### Distance to the site's neighbours and change in volume per atom of point defects in crystals that contain scandium

Calculations with rSCAN, run in VASP, gave the distance to the site's neighbours and change in volume per atom of 6 point defects in crystals that contain scandium, which are listed in the table.

```
crystal    crystal structure                                         defect  mean distance to neighbours (Å)  change in volume (%)
Y2Sc3N5               I4/mmm                                          20% O                            2.314                -0.876
Y2Sc2InN5             I4/mmm                                          20% C                            2.364                 2.152
Sc2AlN3                 P2/m                                        16.7% C                            2.214                 2.184
YSc3In3N7                R3m                                        14.3% O                            2.563                 3.449
ScAl2InN4                I-4  25% Cd, −1% biaxial strain in the (001) plane                            2.206                 5.350
ScAlGaN3                P3m1                                        16.7% S                            2.361                11.090
```

- The largest distance to the site's neighbours in the table was found for YSc3In3N7 with 14.3% O (2.563 Å), the smallest distance to the site's neighbours for ScAl2InN4 with 25% Cd (2.206 Å).
- Within this set, knowing the change in volume per atom of a crystal said little about its distance to the site's neighbours.
- Averaged over the 3 crystals that contain yttrium, the distance to the site's neighbours was 2.414 Å. For the other crystals, the mean was 2.260 Å.